# Crystals that contain tin: mean nearest-neighbour distance, density and band gap

For 8 crystals that contain tin I give here the mean nearest-neighbour distance, density and band gap. The values come from my own calculations with LDA, run in Quantum ESPRESSO. Unlike the other columns, the mean atomic mass comes from the formula and not from any calculation.

```
crystal        structure  mean nearest-neighbour distance (Å)  mean atomic mass (u)  density (g/cm³)  band gap (eV)
ScAuSn      half-Heusler                                2.752                120.21             9.33            0.2
AuSn4               Ccce                                2.831                134.36             9.26            0.0
SnTeSe              P3m1                                2.870                108.43             6.86            0.0
ZrSiGeSnO8         I-4m2                                1.752                 36.55             5.51            3.1
SiGeSn2              R3m                                2.556                 84.53             5.19            0.0
Si4Ge3Sn            Pmm2                                2.403                 56.12             4.23            0.3
SnS2               I-42d                                2.401                 60.94             4.04            1.4
SnClF           P6_3/mmc                                2.401                 57.72             3.22            1.9
```

On the whole, the band gap is smaller where the mean nearest-neighbour distance is larger. The band gap of ScAuSn is larger than that of SiGeSn2 (0.2 eV against 0.0 eV), even though ScAuSn has the larger mean nearest-neighbour distance (2.752 Å against 2.556 Å).

With LDA, volumes tend to come out slightly smaller than measured ones, which makes the densities slightly too high.